### Crystals of space group Pm that contain platinum: lattice parameter a and density

The values in the following table are the lattice parameter a and density of 19 crystals of space group Pm that contain platinum. I obtained them from PBE calculations carried out in the unnamed plane-wave code.

| crystal | a (Å) | density (g/cm³) |
|---|---|---|
| Co2Pt2SiGe | 5.473 | 12.7 |
| Pt4Si3Ge | 5.710 | 12.3 |
| Pt5RuSi5Ge | 6.083 | 12.0 |
| PdPt5Si5Ge | 6.087 | 11.9 |
| NiPt5Si5Ge | 6.023 | 11.8 |
| NiPt3Si2Ge2 | 5.631 | 11.4 |
| PdPt3Si3Ge | 5.680 | 11.2 |
| Ni3Pd2Pt3Si4 | 6.295 | 11.1 |
| NiPtIr2Si4 | 5.367 | 10.9 |
| Co3PtSiGe | 5.207 | 10.7 |
| PdPtSiGe | 5.718 | 10.4 |
| TiPt3Si4 | 5.586 | 10.0 |
| Co2PdPtSiGe3 | 5.408 | 9.5 |
| CoNiPt2Si4 | 5.321 | 9.4 |
| Al3Ga3Co2Pt2 | 5.102 | 8.7 |
| Co3PtSi3Ge | 5.297 | 8.4 |
| Ni3PtSi3Ge | 5.332 | 8.2 |
| Al4Ni3Pt | 5.114 | 7.6 |
| TiNi2PtSi4 | 5.427 | 7.0 |

Of the crystals listed, Ni3Pd2Pt3Si4 has the largest lattice parameter a, 6.295 Å, and Al3Ga3Co2Pt2 the smallest, 5.102 Å. On the whole, the density is higher where the lattice parameter a is larger.

The density of Ni3Pd2Pt3Si4 is lower than that of Co2Pt2SiGe (11.1 g/cm³ against 12.7 g/cm³), even though Ni3Pd2Pt3Si4 has the larger lattice parameter a (6.295 Å against 5.473 Å). Taking only the 6 crystals that contain cobalt, I get a mean lattice parameter a of 5.301 Å. For the rest the mean is 5.696 Å.